What follows are calculated volume per atom, formation energy and net spin moment per atom for 8 crystals of space group Cm. I did the calculations in VASP at the PBEsol level. The mean atomic mass is not something I calculated. It follows directly from the formula.

| crystal | volume per atom (Å³) | mean atomic mass (u) | formation energy (eV/atom) | net moment per atom (μB) |
|---|---|---|---|---|
| FeCoNiPt | 11.93 | 92.1 | -0.0645 | 1.3 |
| CdCo3O4 | 12.03 | 44.2 | -0.6995 | 1.1 |
| CoNiCu | 10.71 | 60.4 | 0.0772 | 0.7 |
| Ta2FeBiO8 | 12.69 | 62.9 | -2.2236 | 0.4 |
| BaMoAsPO8 | 14.58 | 38.9 | -2.1256 | 0.2 |
| CrFeOs2Sb6As2 | 19.73 | 114.1 | -0.0446 | 0.2 |
| ZrTiCu2 | 15.31 | 66.5 | -0.0736 | 0.0 |
| CrCdTe2 | 31.19 | 104.9 | 0.0324 | 0.0 |

Where the net spin moment per atom is larger, the volume per atom is mostly smaller. Compare FeCoNiPt with CoNiCu. The net spin moment per atom of FeCoNiPt is 1.3 μB, that of CoNiCu 0.7 μB, but the volume per atom of FeCoNiPt, 11.93 Å³, is larger than that of CoNiCu, 10.71 Å³.